Computed transverse speed of sound and band gap of selected crystals of space group C2/m

The table below lists the transverse speed of sound and band gap of 10 crystals of space group C2/m, all calculated with PBE in SIESTA 5.4.2.

```json
[
  {"crystal": "Li3Cu2Cl5", "transverse speed of sound (km/s)": 1.644, "band gap (eV)": 1.83},
  {"crystal": "MgS2", "transverse speed of sound (km/s)": 2.589, "band gap (eV)": 0.85},
  {"crystal": "Li2Cu2AgCl5", "transverse speed of sound (km/s)": 1.404, "band gap (eV)": 1.23},
  {"crystal": "Na6ZnCd2", "transverse speed of sound (km/s)": 1.527, "band gap (eV)": 0.00},
  {"crystal": "Na4PtRuSb4", "transverse speed of sound (km/s)": 1.559, "band gap (eV)": 0.00},
  {"crystal": "Ba2LaNbO6", "transverse speed of sound (km/s)": 2.665, "band gap (eV)": 3.04},
  {"crystal": "Ni2Cu3", "transverse speed of sound (km/s)": 2.617, "band gap (eV)": 0.00},
  {"crystal": "Mg", "transverse speed of sound (km/s)": 3.435, "band gap (eV)": 0.00},
  {"crystal": "Sr2HfSnO6", "transverse speed of sound (km/s)": 3.337, "band gap (eV)": 3.55},
  {"crystal": "InCdS2Br", "transverse speed of sound (km/s)": 1.871, "band gap (eV)": 1.40}
]
```

Knowing the transverse speed of sound of a crystal in this table does not say much about its band gap. The transverse speed of sound is highest for Mg, at 3.435 km/s, and lowest for Li2Cu2AgCl5, at 1.404 km/s. Although the transverse speed of sound of Ba2LaNbO6 (2.665 km/s) is very close to that of Ni2Cu3 (2.617 km/s), the band gap is quite different: 3.04 eV against 0.00 eV. Measured band gaps are usually larger than those calculated with PBE. This type of calculation does not establish that every crystal listed can be made. Some of them exist only on paper.